This table holds the mean nearest-neighbour distance and formation energy for 11 crystals of space group C2/m. None of it is measured: the numbers were computed with PBEsol, using VASP. Unlike the other columns, the mean atomic mass is simply worked out from the formula.

```
crystal	mean nearest-neighbour distance (Å)	mean atomic mass (u)	formation energy (eV/atom)
V2Co3Cu3	2.41	59	-0.0271
Sn2Pb2Te3Se	3.08	139	-0.3620
In4Ag	3.06	113	0.0166
Al3Rh2Ir	2.57	80	-1.0456
TaAl6W	2.69	66	-0.2162
FeCoBi2O6	1.97	63	-1.1425
NbMo5N6	2.15	55	-0.7386
Ni3Bi4	2.69	145	-0.0169
YGaInP3	2.63	61	-0.4241
CuAu2Sn3	2.70	136	-0.1664
Sb2AsS2	2.49	77	-0.1927
```

No crystal in the table has a mean nearest-neighbour distance above that of Sn2Pb2Te3Se (3.08 Å) or below that of FeCoBi2O6 (1.97 Å). The mean atomic mass and the mean nearest-neighbour distance mostly rise together here, with a few crystals out of step. Take Ni3Bi4 (mean atomic mass 145 u, mean nearest-neighbour distance 2.69 Å) and In4Ag (mean atomic mass 113 u, mean nearest-neighbour distance 3.06 Å). The first has the higher mean atomic mass, but its mean nearest-neighbour distance is smaller, which goes against the trend.